## How crystals of space group P6_3/mmc that contain sulfur compare in mean nearest-neighbour distance and band gap

The table below lists the mean nearest-neighbour distance and band gap of 6 crystals of space group P6_3/mmc that contain sulfur, all calculated with vdW-DF-C09 in SIESTA 5.4.2.

```
crystal  mean nearest-neighbour distance (Å)  band gap (eV)
GaS                                   2.3592          1.513
AlCuS2                                2.2174          1.354
WS2                                   2.4162          0.847
InS                                   2.5484          0.725
TaS2                                  2.4699          0.000
HfS2                                  2.5560          0.000
```

There is a clear tendency here for a larger mean nearest-neighbour distance to come with a smaller band gap. Compare GaS with AlCuS2. GaS has a larger mean nearest-neighbour distance, 2.3592 Å against 2.2174 Å, and still its band gap, at 1.513 eV, is larger than that of AlCuS2, at 1.354 eV. Of all the crystals here, HfS2 has the largest mean nearest-neighbour distance (2.5560 Å) and AlCuS2 the smallest (2.2174 Å).